**Computed values for crystals of space group Amm2: formation energy, density and mean nearest-neighbour distance**

For 15 crystals of space group Amm2 we have calculated the formation energy, density and mean nearest-neighbour distance with PET-MAD-S 1.6, using UPET 0.3.1, and the results are collected in the following table. Unlike the other columns, the mean atomic mass is not calculated but follows from the formula alone.

| crystal | formation energy (eV/atom) | density (g/cm³) | mean nearest-neighbour distance (Å) | mean atomic mass (u) |
|---|---|---|---|---|
| AgGaS2 | -0.30 | 5.144 | 2.43 | 60.4 |
| Ca2ZnAg | -0.29 | 3.959 | 2.93 | 63.4 |
| Y2Mg3Zn5 | -0.20 | 4.706 | 2.67 | 57.8 |
| CsPbCl3 | -1.80 | 4.165 | 3.01 | 89.3 |
| TiVSi4 | -0.43 | 4.376 | 2.46 | 35.2 |
| Hf2TiTaN2 | -1.31 | 12.096 | 2.13 | 102.3 |
| CsPbF3 | -2.73 | 5.916 | 2.56 | 79.4 |
| Ca4Bi2PN | -0.90 | 4.867 | 2.73 | 77.9 |
| Ga4Tl4TeSe6S | -0.67 | 6.653 | 2.62 | 108.1 |
| Al3B5C | 0.13 | 3.256 | 1.90 | 16.3 |
| Y2Mg3Cd5 | -0.13 | 5.568 | 2.84 | 81.3 |
| MgCd | -0.08 | 5.425 | 3.00 | 68.4 |
| Ba3Mg2Zr3Sb10 | -0.60 | 6.404 | 2.99 | 108.4 |
| Si4GeC3 | 0.15 | 3.661 | 1.95 | 27.6 |
| Si3Ge4Sn | 0.06 | 4.431 | 2.43 | 61.7 |

On the whole, the formation energy is lower where the mean atomic mass is higher. This is a tendency, not a strict law. Exceptions exist, and MgCd and TiVSi4 provide one. Although MgCd has the higher mean atomic mass of the two, 68.4 u against 35.2 u, its formation energy of -0.08 eV/atom is higher than that of TiVSi4, -0.43 eV/atom. Of all the crystals in the table, Si4GeC3 has the highest formation energy, 0.15 eV/atom, and CsPbF3 the lowest, -2.73 eV/atom. A word of caution is in order: the calculations do not establish that each of these crystals can be made, and some of them exist only on paper.